**Point defects in crystals that contain tantalum: distance to the site's neighbours, density of states near the Fermi level and change in volume per atom**

Using VASP at the PBE level, we obtain the distance to the site's neighbours, density of states near the Fermi level and change in volume per atom for 14 point defects in crystals that contain tantalum. The table below summarizes them.

| crystal | crystal structure | defect | mean distance to neighbours (Å) | DOS within 0.4 eV of the Fermi level (states/eV per atom) | change in volume (%) |
|---|---|---|---|---|---|
| TaSiC2 | P3m1 | 16.7% V | 1.9721 | 0.327 | -1.910 |
| ScTaMo4 | F-43m | W-doped, cell of 24 atoms | 3.1292 | 0.574 | -0.587 |
| Ta2NbN3 | P-6 | W-doped, cell of 36 atoms | 2.1570 | 0.167 | -0.304 |
| TaW | Cmmm | 25% Mo | 2.8059 | 0.733 | -0.227 |
| Ta3CN2 | P-6m2 | Nb-doped, cell of 24 atoms | 2.2396 | 0.402 | -0.011 |
| Ta3Nb3C2N4 | Pm | 8.33% O | 2.1957 | 0.207 | 0.004 |
| TaNbAl6 | C2/m | 5.56% Ge | 2.8398 | 0.226 | 0.096 |
| TiTaW2Si4 | Pmm2 | 12.5% Zn | 2.8446 | 0.517 | 0.219 |
| TaNbN2 | P-6 | Hf-doped, cell of 36 atoms | 2.0900 | 0.107 | 0.366 |
| Ta3WSi2 | C2 | 8.33% As | 2.6490 | 0.639 | 0.369 |
| TaNbAsP | Cm | 16.7% Zr, −0.75% biaxial strain in the (010) plane | 2.6329 | 0.287 | 0.817 |
| TiTaSi2 | R-3m | 14.3% Zr | 2.6563 | 0.536 | 0.946 |
| TaNbW2 | P2/m | 25% Zr | 2.8431 | 0.801 | 1.141 |
| TaNb5N6 | R32 | 5% Bi | 2.4435 | 0.132 | 1.727 |

W-doped ScTaMo4 shows the largest distance to the site's neighbours in the table (3.1292 Å), while TaSiC2 with 16.7% V shows the smallest (1.9721 Å). On the whole, the distance to the site's neighbours grows with the density of states near the Fermi level, although the trend admits exceptions. One exception concerns TaSiC2 with 16.7% V and TaNb5N6 with 5% Bi: TaSiC2 with 16.7% V has the higher density of states near the Fermi level, 0.327 states/eV per atom compared with 0.132 states/eV per atom, but its distance to the site's neighbours, 1.9721 Å, is smaller than the 2.4435 Å of TaNb5N6 with 5% Bi. A comparison of TaW with 25% Mo with TiTaW2Si4 with 12.5% Zn gives one more exception. The density of states near the Fermi level is higher for TaW with 25% Mo (0.733 states/eV per atom) than for TiTaW2Si4 with 12.5% Zn (0.517 states/eV per atom), but the distance to the site's neighbours is smaller for TaW with 25% Mo (2.8059 Å) than for TiTaW2Si4 with 12.5% Zn (2.8446 Å). The 3 crystals that contain carbon have a mean distance to the site's neighbours of 2.1358 Å, the others one of 2.6447 Å.